The substitution energy, density of states near the Fermi level and distance to the site's neighbours of point defects in crystals that contain tungsten

For this report I calculated the substitution energy, density of states near the Fermi level and distance to the site's neighbours of 8 point defects in crystals that contain tungsten, using PBEsol in VASP 6.6.1, and the results are gathered in the table below.

```
crystal    crystal structure                      defect  substitution energy (eV)  DOS within 0.4 eV of the Fermi level (states/eV per atom)  mean distance to neighbours (Å)
NbWSi3C5                P3m1  Ta-doped, cell of 40 atoms                     -0.08                                                       0.30                           2.0749
HfWO4                   Cmmm  Mo-doped, cell of 24 atoms                     -0.75                                                       0.49                           2.0940
WMo3N4                 P-3m1   B-doped, cell of 32 atoms                      0.15                                                       0.37                           2.1843
WMoN2                   Pmm2  Nb-doped, cell of 32 atoms                     -1.75                                                       0.51                           2.1859
Ta4W2CN5                  Pm   S-doped, cell of 24 atoms                      2.86                                                       0.32                           2.3579
HfWN2                  P-6m2  Cl-doped, cell of 36 atoms                      4.90                                                       0.40                           2.4938
TaNb2Ru2W               P4mm   V-doped, cell of 24 atoms                      0.30                                                       0.90                           2.7083
Pt2WMo                  Pmm2  Pb-doped, cell of 32 atoms                      2.39                                                       0.64                           2.8501
```

Looking at the distance to the site's neighbours, the two ends of the range are Pb-doped Pt2WMo at 2.8501 Å and Ta-doped NbWSi3C5 at 2.0749 Å. Crystals whose density of states near the Fermi level is higher mostly turn out to have a larger distance to the site's neighbours as well. Mo-doped HfWO4 goes against this. Its density of states near the Fermi level is higher than that of S-doped Ta4W2CN5 (0.49 states/eV per atom against 0.32 states/eV per atom), yet its distance to the site's neighbours is smaller (2.0940 Å against 2.3579 Å).